Calculated maximum zone-centre phonon frequency without LO shift and Young's modulus of crystals of the Cu3Au type

Using Quantum ESPRESSO 7.5 with PBE, we obtained the maximum zone-centre phonon frequency without LO shift and Young's modulus of 12 crystals of the Cu3Au type, listed below.

```
crystal  max. phonon at Γ, no LO shift (cm⁻¹)  Young's modulus (GPa)
NbRh3                                   209.8                    373
AgMo3                                   225.6                    229
FePt3                                   182.7                    228
NiW3                                    218.9                    224
VPd3                                    210.3                    220
Pd3Sn                                   191.9                    154
AuPd3                                   194.2                    129
Al3Rh                                   354.7                    120
LaIn3                                   138.8                     71
ScIn3                                   180.0                     58
LaPb3                                   110.7                     55
AuSn3                                   109.1                     19
```

The Young's modulus and the maximum zone-centre phonon frequency without LO shift broadly rise together: where the Young's modulus is higher, the maximum zone-centre phonon frequency without LO shift is mostly higher. Compare FePt3 and Al3Rh: the Young's modulus is higher for FePt3 (228 GPa against 120 GPa), while the maximum zone-centre phonon frequency without LO shift of FePt3 is lower (182.7 cm⁻¹ against 354.7 cm⁻¹). The Young's modulus is highest for NbRh3 (373 GPa) and lowest for AuSn3 (19 GPa).